**Volume per atom, Debye temperature and longitudinal speed of sound computed for a set of crystals that contain niobium**

We report the volume per atom, Debye temperature and longitudinal speed of sound of 8 crystals that contain niobium. All values were computed with MACE-MPA-0 in MACE.

| crystal | structure | volume per atom (Å³) | elastic Debye temperature (K) | longitudinal speed of sound (km/s) |
|---|---|---|---|---|
| TiTa2NbV2C4 | Pm | 11.9 | 506.81 | 6.6 |
| NbFeCoSi | F-43m | 12.1 | 441.44 | 6.9 |
| TaNbIn2O8 | P2 | 12.6 | 432.38 | 5.9 |
| NbVCS | R3m | 12.8 | 469.96 | 6.1 |
| Sc2NbSbO8 | Cm | 14.1 | 490.34 | 7.2 |
| Ta3Nb3Co4Cu2 | I4/mmm | 14.5 | 290.82 | 4.6 |
| Nb2AlCo | F-43m | 15.4 | 173.70 | 4.9 |
| TaNb2Sb | Ama2 | 18.7 | 359.42 | 5.5 |

The Debye temperature reaches its maximum of 506.81 K for TiTa2NbV2C4. Its minimum, 173.70 K, belongs to Nb2AlCo. We observe a positive trend between the Debye temperature and the longitudinal speed of sound. Exceptions may occur. TiTa2NbV2C4 and NbFeCoSi form an exception. TiTa2NbV2C4 leads in Debye temperature, with 506.81 K against 441.44 K. Its longitudinal speed of sound is lower nonetheless, with 6.6 km/s against 6.9 km/s. Averaged over the 3 crystals that contain cobalt, the Debye temperature is 301.99 K. The other crystals give a mean of 451.78 K.